**Results: density and minimum optical phonon frequency of crystals that contain sulfur**

Listed below are 14 crystals that contain sulfur and their density and minimum optical phonon frequency, each computed in CP2K with PBE+D3(BJ).

| crystal | structure | density (g/cm³) | min. optical phonon at Γ (cm⁻¹) |
|---|---|---|---|
| Li2S | antifluorite | 1.7 | 360 |
| LiAgS | half-Heusler | 4.8 | 165 |
| K2BaS2 | P-3m1 | 2.9 | 84 |
| In2CS | P3m1 | 5.4 | 63 |
| GeS2 | P4_2/nmc | 3.5 | 48 |
| SnS2 | P4_2/nmc | 4.0 | 45 |
| Li3SI | R3 | 3.0 | 33 |
| Zn4TeS3 | Cm | 4.7 | 26 |
| Cd6Te3SeS2 | P31m | 5.4 | 23 |
| LaAlS3 | I-4m2 | 3.4 | 16 |
| Sb2TeS2 | I4/mmm | 5.7 | -64 |
| Zn4CdTe2S3 | R3m | 5.0 | -86 |
| ZnPb3S4 | R-3m | 7.3 | -125 |
| ZnHgTeS | P-4m2 | 6.5 | -157 |

In general, the density is lower where the minimum optical phonon frequency is higher. Compare In2CS and LaAlS3: the minimum optical phonon frequency is higher for In2CS (63 cm⁻¹ against 16 cm⁻¹), whereas the density of In2CS is higher (5.4 g/cm³ against 3.4 g/cm³). This does not follow the tendency. The mean minimum optical phonon frequency is 186 cm⁻¹ among the 3 crystals that contain lithium and -12 cm⁻¹ among those that do not. Negative frequencies in the table below stand for imaginary phonon modes. A structure with such modes is not stable in the form in which it was computed.